**Table of effective hole mass and lattice parameter a for crystals of space group R3 that contain iodine**

Listed here are effective hole mass and lattice parameter a for 7 crystals of space group R3 that contain iodine. They were obtained from calculations with VASP 6.6.1 at the PBE+D3(BJ) level.

```
crystal   hole mass (mₑ)   a (Å)
LaAsI6               1.7  7.5048
BiSbI6               1.4  7.4578
YSbI6                1.2  7.4387
ScSbI6               1.0  7.2977
Sc2I3Br3             0.7  6.9198
TiPbI6               0.7  7.4232
ZrZnI6               0.7  7.0747
```

At the upper end of the lattice parameter a range is LaAsI6 with 7.5048 Å. At the lower end is Sc2I3Br3 with 6.9198 Å. In general, the effective hole mass is larger where the lattice parameter a is larger. The relation is a tendency, not a rule. TiPbI6 and ScSbI6 do not follow this tendency. TiPbI6 has the larger lattice parameter a (7.4232 Å against 7.2977 Å), but its effective hole mass (0.7 mₑ) is smaller than that of ScSbI6 (1.0 mₑ).